For 11 crystals that contain chlorine, the bulk modulus, effective hole mass, band gap and effective electron mass were calculated with LDA, using SIESTA. The results are gathered in the table below.

| crystal | bulk modulus (GPa) | hole mass (mₑ) | band gap (eV) | electron mass (mₑ) |
|---|---|---|---|---|
| Na4H3Cl (Pm-3m) | 28 | 1.2 | 3.15 | 0.44 |
| Ba3SrCl8 (Pm-3m) | 42 | 1.0 | 5.29 | 0.44 |
| NaLiCl2 (P4/mmm) | 35 | 1.1 | 5.65 | 0.41 |
| Li6IBrCl4 (Cmmm) | 34 | 0.7 | 5.18 | 0.39 |
| BaSr3Cl8 (Pm-3m) | 44 | 1.0 | 5.27 | 0.37 |
| LiAgCl2 (R-3m) | 48 | 0.9 | 2.61 | 0.36 |
| Mg4AsBr3Cl2 (P-62m) | 39 | 2.8 | 2.17 | 0.27 |
| YBi3Cl12 (Im-3m) | 39 | 0.2 | 1.98 | 0.24 |
| Cu4ICl3 (P-43m) | 63 | 0.7 | 1.01 | 0.24 |
| Cu4BrCl3 (P-43m) | 69 | 0.7 | 1.05 | 0.23 |
| Cu4Br3Cl (P-43m) | 64 | 0.6 | 0.98 | 0.19 |

The effective electron mass and the bulk modulus tend to move in opposite directions: where the effective electron mass is larger, the bulk modulus is mostly lower. Ba3SrCl8 and Li6IBrCl4 are one example that goes against this tendency. Ba3SrCl8 has the larger effective electron mass (0.44 mₑ against 0.39 mₑ), but its bulk modulus is higher: 42 GPa against 34 GPa. On average, the bulk modulus is 65 GPa for the 3 crystals that contain copper and 39 GPa for the rest.

As a rule, LDA underestimates band gaps compared with measurement.